**Density of states near the Fermi level and work function in a set of films with (001) faces**

This table holds calculated density of states near the Fermi level and work function for 14 films with (001) faces. The method was RPBE, run in GPAW 26.7.0. The structures were relaxed beforehand with PBEsol.

```
crystal        crystal structure                     film  DOS within 0.2 eV of the Fermi level (states/eV per atom)  work function (eV)
Co3Ru2(001)                    –   9 Å, Ru at the surface                                                        1.4                 4.9
Co(001)                      fcc                    3.5 Å                                                        1.2                 3.2
TiSi(001)                   Pnma                    5.0 Å                                                        1.2                 4.2
PbBi(001)              rock salt                   16.0 Å                                                        0.7                 3.9
Ga2Fe5B3(001)                  –   7 Å, Ga at the surface                                                        0.6                 4.1
MnS(001)                       –  12 Å, Mn at the surface                                                        0.6                 3.8
WMo2Si6(001)                Immm                    9.6 Å                                                        0.5                 4.7
HfN(001)               rock salt                    9.0 Å                                                        0.4                 2.0
GaAlP2(001)                 Pmmn                   21.6 Å                                                        0.4                 4.8
NbC(001)               rock salt                   11.1 Å                                                        0.4                 3.5
BeAu(001)                  P2_13                    4.7 Å                                                        0.3                 3.7
Al2Cu(001)                  Immm                    8.3 Å                                                        0.3                 4.0
Au(001)                      fcc                   12.2 Å                                                        0.3                 4.9
TaB(001)                       –   8 Å, Ta at the surface                                                        0.2                 3.5
```

Knowing the density of states near the Fermi level of a crystal here does not help to guess its work function.